**Crystals of two elements: degree of spin polarisation near the Fermi level and net spin moment per atom**

The table lists the degree of spin polarisation near the Fermi level and net spin moment per atom of 10 crystals of two elements, which we calculate with WC in FLEUR MaX-R8.1. We take the crystal structures as relaxed with PBE and do not relax them again.

| crystal | degree of spin polarisation (%) | net moment per atom (μB) |
|---|---|---|
| FeCo (CsCl type) | 60.11 | 2.244 |
| Fe3Pt (Cu3Au type) | 54.54 | 2.113 |
| CrSe (wurtzite) | 100.00 | 2.000 |
| CoAu (P4/mmm) | 73.91 | 0.878 |
| CoH (rock salt) | 56.12 | 0.584 |
| CuRh2 (I4/mcm) | 3.91 | 0.522 |
| Mg7V (Fm-3m) | 10.16 | 0.345 |
| VPt3 (Cu3Au type) | 72.43 | 0.320 |
| Ni2Cu (I4/mmm) | 69.39 | 0.305 |
| Ni4N (Pm-3m) | 51.11 | 0.302 |

In this table, the degree of spin polarisation near the Fermi level and the net spin moment per atom show no clear relation. Of all entries, FeCo has the largest net spin moment per atom, at 2.244 μB, and Ni4N has the smallest, at 0.302 μB.